The table lists the change in volume per atom, maximum atomic spin moment and maximum gap near the Fermi level of 7 point defects in crystals that contain cadmium. All values were calculated with r2SCAN+D3(BJ) in the unnamed code.

```
crystal    crystal structure                      defect  change in volume (%)  max. spin moment of an atom (μB)  max. gap near the Fermi level (eV)
CdS                 wurtzite  Ge-doped, cell of 48 atoms                   0.6                              0.56                                 0.6
CdCl2                  P-4m2  In-doped, cell of 24 atoms                   0.7                              0.25                                 2.4
Mg4CdO5                 I4/m  Cu-doped, cell of 40 atoms                  −2.1                              0.66                                 1.7
CdSiAs2                I-42d  Ge-doped, cell of 32 atoms                   0.3                              0.20                                 0.8
Cd2SiGeO6                 R3  Bi-doped, cell of 40 atoms                   4.9                              0.14                                 1.0
MgZnCdO3                P3m1   N-doped, cell of 36 atoms                   0.2                              0.56                                 0.6
Zn3CdS4                 P3m1  Sb-doped, cell of 32 atoms                   1.0                              0.20                                 1.4
```

Crystals with a larger maximum atomic spin moment tend to have a smaller change in volume per atom. In-doped CdCl2 and Ge-doped CdSiAs2 run the other way. The maximum atomic spin moment of In-doped CdCl2, at 0.25 μB, is larger than the 0.20 μB of Ge-doped CdSiAs2, yet the change in volume per atom of In-doped CdCl2 is larger, at 0.7 % against 0.3 %.